# Computed density of states near the Fermi level, lattice parameter a and formation energy for a set of crystals of space group P-6m2 that contain bromine

Table 1 gives calculated values of density of states near the Fermi level, lattice parameter a and formation energy for 10 crystals of space group P-6m2 that contain bromine. The calculations used PBE+D3(BJ) and were run in GPAW 26.7.0. The mean atomic mass requires no calculation beyond the formula of each crystal.

```
crystal	mean atomic mass (u)	DOS within 0.2 eV of the Fermi level (states/eV per atom)	a (Å)	formation energy (eV/atom)
WPBr	98	0.828	3.17	0.109
VBiP2Br2	80	0.550	3.63	-0.351
VInP2Br2	65	0.583	3.67	-0.395
PTeBr	79	0.601	3.54	0.312
ReMoP2Br2	84	0.623	3.20	-0.092
VTlP2Br2	80	0.502	3.70	-0.358
VSbP2Br2	66	0.570	3.60	-0.271
TaAsBr	112	0.547	3.19	-0.300
MoPBr	69	0.894	3.19	-0.082
TaFeP2Br2	76	0.531	3.24	-0.296
```

In most cases, a higher formation energy goes with a smaller lattice parameter a. The trend does not hold for PTeBr relative to TaAsBr. The formation energy is higher for PTeBr (0.312 eV/atom) than for TaAsBr (-0.300 eV/atom). The lattice parameter a of PTeBr (3.54 Å) is nonetheless larger than that of TaAsBr (3.19 Å). Across the table, the lattice parameter a is largest for VTlP2Br2 and smallest for WPBr. The two values are 3.70 Å and 3.17 Å. A mean lattice parameter a of 3.65 Å is found for the 4 crystals that contain vanadium. The other crystals give a mean of 3.25 Å.